### The Debye temperature, shear modulus and basal-plane product of resistivity and mean free path of crystals that contain carbon

The 9 crystals that contain carbon in the table below were calculated with PBEsol in VASP, and for each we give the Debye temperature, shear modulus and basal-plane product of resistivity and mean free path.

\begin{tabular}{lrrr}
\hline
crystal & elastic Debye temperature (K) & shear modulus (GPa) & basal-plane product of resistivity and mean free path (×10⁻¹⁶ Ω m²) \\
\hline
HfTaNbC3 (I4mm) & 625 & 217 & 9.592 \\
HfNb2C3 (P-3m1) & 683 & 212 & 11.188 \\
Ti2NbCN2 (I4/mmm) & 870 & 205 & 6.554 \\
HfNb2CN2 (P-3m1) & 620 & 177 & 7.232 \\
TaWC (P3m1) & 460 & 175 & 11.652 \\
ScC2 (P6/mmm) & 984 & 169 & 8.029 \\
HfTiAsC (P4/mmm) & 465 & 104 & 13.652 \\
V2C (P-3m1) & 603 & 94 & 24.984 \\
HfAlC2 (P-6m2) & 419 & 63 & 20.425 \\
\hline
\end{tabular}

Crystals with a larger basal-plane product of resistivity and mean free path mostly show a lower Debye temperature, although not every pair need follow this. HfNb2C3 and HfNb2CN2 run against this pattern. HfNb2C3 has the larger basal-plane product of resistivity and mean free path (11.188 ×10⁻¹⁶ Ω m² vs. 7.232 ×10⁻¹⁶ Ω m²), and still its Debye temperature, 683 K, is higher than the 620 K found for HfNb2CN2.

The tendency also fails for V2C compared with TaWC. The basal-plane product of resistivity and mean free path of V2C is larger (24.984 ×10⁻¹⁶ Ω m² against 11.652 ×10⁻¹⁶ Ω m²), and yet its Debye temperature is higher than that of TaWC (603 K against 460 K). Splitting the table, we find a mean basal-plane product of resistivity and mean free path of 8.642 ×10⁻¹⁶ Ω m² for the 4 crystals that contain niobium and of 15.748 ×10⁻¹⁶ Ω m² for all others.